### Table of crystals of space group R-3m with their computed mean nearest-neighbour distance and effective hole mass

What you see in the table are the mean nearest-neighbour distance and effective hole mass of 9 crystals of space group R-3m, calculated with LDA using CP2K.

\begin{tabular}{lrr}
\hline
crystal & mean nearest-neighbour distance (Å) & hole mass (mₑ) \\
\hline
NaCoO2 & 1.997 & 4.82 \\
Y2ScGaN4 & 2.259 & 0.60 \\
NaYS2 & 2.733 & 0.52 \\
La2SeCl2F2 & 2.655 & 0.87 \\
NaScO2 & 2.168 & 0.97 \\
Ca2PI & 2.927 & 0.60 \\
KYTe2 & 3.130 & 0.29 \\
Na5BrCl4 & 2.771 & 1.09 \\
Mg3ZnO4 & 2.097 & 1.16 \\
\hline
\end{tabular}

If you scan the mean nearest-neighbour distance column, the top value belongs to KYTe2 with 3.130 Å and the bottom value to NaCoO2 with 1.997 Å. Roughly speaking, the crystals with the larger mean nearest-neighbour distance are the ones with the smaller effective hole mass, though there are exceptions. Na5BrCl4 and Y2ScGaN4 go against the trend. Na5BrCl4 has the larger mean nearest-neighbour distance of the two (2.771 Å versus 2.259 Å), but its effective hole mass of 1.09 mₑ is larger than the 0.60 mₑ we get for Y2ScGaN4.